## Calculated substitution energy and change in volume per atom for point defects in crystals that contain copper

We used GPAW with PBE to calculate the substitution energy and change in volume per atom of 16 point defects in crystals that contain copper. The table shows what came out.

```
crystal,crystal structure,defect,substitution energy (eV),change in volume (%)
GaCuTeS,I2_12_12_1,"Cl-doped, cell of 32 atoms",0.724,3.528
CuI,zinc blende,"S-doped, cell of 32 atoms",-0.088,-2.625
BaCuRuAs2,I-4m2,"La-doped, cell of 25 atoms",-0.096,-2.652
Cu3BiS3,P2_12_12_1,"I-doped, cell of 28 atoms",0.899,3.197
Ga2CuAgSe4,I-4,"Cd-doped, cell of 32 atoms",0.086,1.654
Cu2ZnSnS4,I-4,"Pb-doped, cell of 32 atoms",1.383,5.372
InCuSeS,R3m,"Pb-doped, cell of 28 atoms",0.745,1.948
AlCu3,P4/mmm,"Cd-doped, cell of 32 atoms",0.962,1.585
ZrCdCu2,Heusler,"Zn-doped, cell of 32 atoms",-0.044,0.461
CuInS2,I-42d,"Zn-doped, cell of 32 atoms",0.040,1.609
Cu,fcc,"Ni-doped, cell of 27 atoms",-0.086,-0.370
In2CuAgTe4,I-4,"Ge-doped, cell of 32 atoms",1.047,-0.508
Cu3AsSe4,I-42m,"Sn-doped, cell of 32 atoms",-1.056,0.919
BaCu2Se2,I4/mmm,"Cl-doped, cell of 25 atoms",0.250,4.310
RbCu4S3,P4/mmm,"La-doped, cell of 32 atoms",-1.435,-5.551
Al3CuRu,I4mm,"Sn-doped, cell of 25 atoms",1.479,2.503
```

When we compare the substitution energy with the change in volume per atom, we see that a higher substitution energy usually comes with a larger change in volume per atom. Ge-doped In2CuAgTe4 and Cd-doped Ga2CuAgSe4 depart from this pattern. The substitution energy is higher for Ge-doped In2CuAgTe4 (1.047 eV) than for Cd-doped Ga2CuAgSe4 (0.086 eV), yet the change in volume per atom of Ge-doped In2CuAgTe4, at −0.508 %, is smaller than the 1.654 % found for Cd-doped Ga2CuAgSe4. Cd-doped AlCu3 and Cl-doped BaCu2Se2 also break the pattern: Cd-doped AlCu3 has the higher substitution energy (0.962 eV against 0.250 eV), yet its change in volume per atom of 1.585 % is smaller than the 4.310 % of Cl-doped BaCu2Se2. The substitution energy ranges from −1.435 eV for La-doped RbCu4S3 up to 1.479 eV for Sn-doped Al3CuRu. The defect energies are for neutral defects, where atoms are exchanged with the pure elements.